### Density of states near the Fermi level, band gap and surface energy of films with (11-20) faces

The density of states near the Fermi level, band gap and surface energy of 12 films with (11-20) faces were calculated with PBE in VASP, and the results are collected in the following table.

```
crystal           crystal structure    film  DOS within 0.2 eV of the Fermi level (states/eV per atom)  band gap (eV)  surface energy (J/m²)
ZrHf3CN3(11-20)                 R3m   6.5 Å                                                      0.513          0.000                    2.9
CaSi2(11-20)              CdI2 type   7.8 Å                                                      0.377          0.000                    0.8
AgAu(11-20)                    R-3m   7.3 Å                                                      0.315          0.000                    0.9
Si4GePb(11-20)                 P3m1   6.1 Å                                                      0.298          0.000                    0.7
ZnCo3Si5(11-20)                P3m1   5.7 Å                                                      0.593          0.000                    1.5
TaAl(11-20)                 WC type   8.8 Å                                                      0.741          0.000                    2.1
CoCu(11-20)                 WC type   8.7 Å                                                      1.014          0.000                    1.9
Al2Ni3Cu3(11-20)               R-3m   8.1 Å                                                      0.591          0.000                    1.6
TaCu(11-20)                    R-3m   7.0 Å                                                      0.851          0.000                    1.9
RhRu(11-20)                    R-3m   8.1 Å                                                      1.529          0.000                    2.6
Al4CoRh(11-20)                 R-3m   4.1 Å                                                      0.730          0.000                    1.5
SrAlGe(11-20)                 P-6m2  10.8 Å                                                      0.424          0.000                    0.8
```

The surface energy ranges from 0.7 J/m² for Si4GePb(11-20) up to 2.9 J/m² for ZrHf3CN3(11-20). The density of states near the Fermi level and the surface energy tend to rise together: where the density of states near the Fermi level is higher, the surface energy is usually higher too. One exception is CoCu(11-20) compared with ZrHf3CN3(11-20). Its density of states near the Fermi level of 1.014 states/eV per atom exceeds the 0.513 states/eV per atom of ZrHf3CN3(11-20), while its surface energy of 1.9 J/m² is lower than the 2.9 J/m² of ZrHf3CN3(11-20). Taking the 3 crystals that contain silicon as one group, we find a mean surface energy of 1.0 J/m², and for all other crystals 1.8 J/m².